## Data: formation energy and mean nearest-neighbour distance of crystals of space group C2/m

The following 15 crystals of space group C2/m are listed with their formation energy and mean nearest-neighbour distance, as calculated in the unnamed code with HSE06.

| crystal | formation energy (eV/atom) | mean nearest-neighbour distance (Å) |
|---|---|---|
| BaW2O6 | −2.374 | 1.9800 |
| Cd2Ag3BiO6 | −0.660 | 2.1188 |
| Pd3PtSi8 | −0.331 | 2.3923 |
| BaW2S6 | −0.901 | 2.4107 |
| Zn6SeS5 | −0.630 | 2.5072 |
| BaW2Se6 | −0.695 | 2.5384 |
| TaCu5 | 0.138 | 2.5616 |
| Zn6Se5S | −0.557 | 2.5956 |
| NiCuAu2Sn4 | −0.167 | 2.6200 |
| CoRu5Sn6 | −0.193 | 2.6609 |
| TaPt5 | −0.658 | 2.7294 |
| CdSn5S6 | −0.395 | 2.7369 |
| TiAl5 | −0.146 | 2.7625 |
| HfZn3Al2Ga | −0.185 | 2.7729 |
| GeSn2Te4 | −0.128 | 2.9586 |

In most cases, the larger the mean nearest-neighbour distance, the higher the formation energy. The tendency does not hold for CdSn5S6 and TaCu5. Although the mean nearest-neighbour distance of CdSn5S6 (2.7369 Å) is larger than that of TaCu5 (2.5616 Å), its formation energy (−0.395 eV/atom) is lower than that of TaCu5 (0.138 eV/atom). The same departure occurs for TaPt5 relative to Pd3PtSi8: with mean nearest-neighbour distance at 2.7294 Å against 2.3923 Å, the formation energy of TaPt5 is lower, at −0.658 eV/atom against −0.331 eV/atom. Crystals that contain barium (3 of them) average −1.323 eV/atom in formation energy. The remaining crystals average −0.326 eV/atom. With only one element changing down its group, the formation energy grows at each step (BaW2O6 −2.374 eV/atom, BaW2S6 −0.901 eV/atom, BaW2Se6 −0.695 eV/atom). Formation energy: maximum 0.138 eV/atom (TaCu5), minimum −2.374 eV/atom (BaW2O6). These calculations do not show whether all of these crystals can be made. Some exist only on paper.